Point defects in crystals that contain indium compared by distance to the site's neighbours and change in volume per atom

Below are 9 point defects in crystals that contain indium with their distance to the site's neighbours and change in volume per atom, as calculated using MACE with MACE-MPA-0+D3(BJ).

```
crystal      crystal structure                      defect  mean distance to neighbours (Å)  change in volume (%)
Ga3InTe2Se2               P3m1  Al-doped, cell of 32 atoms                            2.458                 -1.12
In2O3                     R-3c  Zn-doped, cell of 30 atoms                            2.182                 -0.93
Al3Ga2InN6                P3m1                      25% Si                            1.845                 -0.73
LiInS2                   I-42d                    6.25% Sb                            2.714                  1.88
Ga3InSe4                    Cm                    8.33% Si                            2.419                 -0.97
AlGaIn2Sb4               P-4m2  Ti-doped, cell of 32 atoms                            2.675                  0.47
Al2GaInSb4               P-4m2                    6.25% Ge                            2.553                 -1.08
InAs               zinc blende                     12.5% B                            2.224                 -7.66
Na3InP2O8                 C2/m  Sn-doped, cell of 56 atoms                            1.945                  2.66
```

Distance to the site's neighbours ranges from 1.845 Å for Al3Ga2InN6 with 25% Si up to 2.714 Å for LiInS2 with 6.25% Sb. Across these crystals, change in volume per atom shows no clear dependence on distance to the site's neighbours.